Maximum gap near the Fermi level and change in volume per atom in bismuth-doped crystals that contain oxygen

This table covers 17 bismuth-doped crystals that contain oxygen. It shows maximum gap near the Fermi level and change in volume per atom. Each value is an r2SCAN result from the unnamed code.

```json
[
  {"crystal": "SrCaTi2O6", "crystal structure": "I-42m", "defect": "Bi-doped, cell of 40 atoms", "max. gap near the Fermi level (eV)": 2.762, "change in volume (%)": 0.876},
  {"crystal": "Ge2SnO6", "crystal structure": "C2", "defect": "Bi-doped, cell of 36 atoms", "max. gap near the Fermi level (eV)": 1.624, "change in volume (%)": 1.329},
  {"crystal": "ZrHfTi2O8", "crystal structure": "Cmm2", "defect": "Bi-doped, cell of 48 atoms", "max. gap near the Fermi level (eV)": 1.374, "change in volume (%)": 1.380},
  {"crystal": "Ta2O5", "crystal structure": "C2/c", "defect": "Bi-doped, cell of 28 atoms", "max. gap near the Fermi level (eV)": 2.108, "change in volume (%)": 1.469},
  {"crystal": "Zr2HfTiO8", "crystal structure": "I-4", "defect": "Bi-doped, cell of 48 atoms", "max. gap near the Fermi level (eV)": 2.333, "change in volume (%)": 1.478},
  {"crystal": "Ag2SO3", "crystal structure": "P2_1/c", "defect": "Bi-doped, cell of 48 atoms", "max. gap near the Fermi level (eV)": 2.103, "change in volume (%)": 1.527},
  {"crystal": "SiGeO4", "crystal structure": "C2", "defect": "Bi-doped, cell of 36 atoms", "max. gap near the Fermi level (eV)": 3.227, "change in volume (%)": 2.215},
  {"crystal": "SnPb3O6", "crystal structure": "R-3", "defect": "Bi-doped, cell of 40 atoms", "max. gap near the Fermi level (eV)": 0.691, "change in volume (%)": 2.576},
  {"crystal": "MgO2", "crystal structure": "Pa-3", "defect": "Bi-doped, cell of 48 atoms", "max. gap near the Fermi level (eV)": 1.694, "change in volume (%)": 3.948},
  {"crystal": "Cd2SiGeO6", "crystal structure": "R3", "defect": "Bi-doped, cell of 40 atoms", "max. gap near the Fermi level (eV)": 0.996, "change in volume (%)": 5.023},
  {"crystal": "Mg3Zn2O5", "crystal structure": "I4/mmm", "defect": "Bi-doped, cell of 50 atoms", "max. gap near the Fermi level (eV)": 2.168, "change in volume (%)": 5.082},
  {"crystal": "Mg2ZnCdO4", "crystal structure": "Pmm2", "defect": "Bi-doped, cell of 32 atoms", "max. gap near the Fermi level (eV)": 2.099, "change in volume (%)": 5.711},
  {"crystal": "ZnGa2O4", "crystal structure": "spinel", "defect": "Bi-doped, cell of 28 atoms", "max. gap near the Fermi level (eV)": 2.108, "change in volume (%)": 6.743},
  {"crystal": "GeNi2O4", "crystal structure": "spinel", "defect": "Bi-doped, cell of 28 atoms", "max. gap near the Fermi level (eV)": 1.763, "change in volume (%)": 6.812},
  {"crystal": "GeSnO4", "crystal structure": "Cmmm", "defect": "Bi-doped, cell of 24 atoms", "max. gap near the Fermi level (eV)": 0.812, "change in volume (%)": 6.837},
  {"crystal": "CaSiO3", "crystal structure": "cubic perovskite", "defect": "Bi-doped, cell of 40 atoms", "max. gap near the Fermi level (eV)": 3.426, "change in volume (%)": 9.103},
  {"crystal": "SrSiO3", "crystal structure": "cubic perovskite", "defect": "Bi-doped, cell of 40 atoms", "max. gap near the Fermi level (eV)": 3.497, "change in volume (%)": 18.698}
]
```

Of all the crystals here, Bi-doped SrSiO3 has the largest maximum gap near the Fermi level. Its value is 3.497 eV. The smallest maximum gap near the Fermi level is that of Bi-doped SnPb3O6, 0.691 eV. Knowing the change in volume per atom of a crystal here does not help predict its maximum gap near the Fermi level. Of the crystals listed, 3 contain tin. On average their maximum gap near the Fermi level is 1.042 eV, against 2.261 eV for the rest. Bi-doped ZnGa2O4 and Bi-doped GeSnO4 have nearly the same change in volume per atom, 6.743 % and 6.837 %. Their maximum gap near the Fermi level differs clearly: 2.108 eV against 0.812 eV.